Table of band gap and volume per atom for crystals that contain silicon

For 8 crystals that contain silicon the calculated band gap and volume per atom are given below. The calculations used RPBE and were run in VASP 6.6.1. The mean atomic masses were worked out from the formulas alone.

| crystal | structure | band gap (eV) | volume per atom (Å³) | mean atomic mass (u) |
|---|---|---|---|---|
| Ni4Si3Sn | R3 | 0.000 | 13.253 | 54.7 |
| Si6GeC | R3 | 0.000 | 16.412 | 31.6 |
| MgSiN2 | P3m1 | 1.378 | 11.314 | 20.1 |
| ZrTi2VSi2Ge2 | Pmm2 | 0.000 | 16.205 | 54.9 |
| HfSi2N4 | I-42d | 2.867 | 10.793 | 41.5 |
| HfSiC2 | P3m1 | 0.772 | 13.476 | 57.6 |
| SiGe2Sn | R3m | 0.000 | 26.658 | 73.0 |
| RuSi | P2_13 | 0.222 | 13.444 | 64.6 |

Taking the 3 crystals that contain germanium separately, their mean band gap comes to 0.000 eV, while the others average 1.048 eV. On the whole, the band gap falls as the volume per atom rises: where the volume per atom is larger, the band gap is mostly smaller. For HfSiC2 and Ni4Si3Sn the order is different: HfSiC2 has the larger volume per atom (13.476 Å³ versus 13.253 Å³), while its band gap (0.772 eV) is larger than that of Ni4Si3Sn (0.000 eV).